Crystals that contain iridium: maximum atomic spin moments

We calculated the maximum atomic spin moments of 9 crystals that contain iridium. The method was PBE, and the program was SIESTA. The geometries used here come from an earlier relaxation with PBEsol. The mean atomic mass in the table comes from the formula alone. No calculation was needed for it.

```
crystal        structure  max. spin moment of an atom (μB)  mean atomic mass (u)
CuIrF8              Imm2                               1.2                    41
Sr3CoIrO6           R-3c                               2.6                    55
MnIrSi              Pnma                               3.4                    92
Co2Ir             I4/mmm                               1.5                   103
Co2AgIr           P4/mmm                               1.9                   104
TaNbIr4Mo2Si4         Pm                               0.4                   112
Co3CuAg2Ir6           Pm                               1.4                   134
Co2CuAg2Ir7           Pm                               1.5                   145
MnIr3           P6_3/mmc                               2.3                   158
```

Within this set, the mean atomic mass does not follow the maximum atomic spin moment in any evident way. The maximum atomic spin moment of MnIrSi is the largest in this set, at 3.4 μB. At the other end, TaNbIr4Mo2Si4 has a maximum atomic spin moment of 0.4 μB.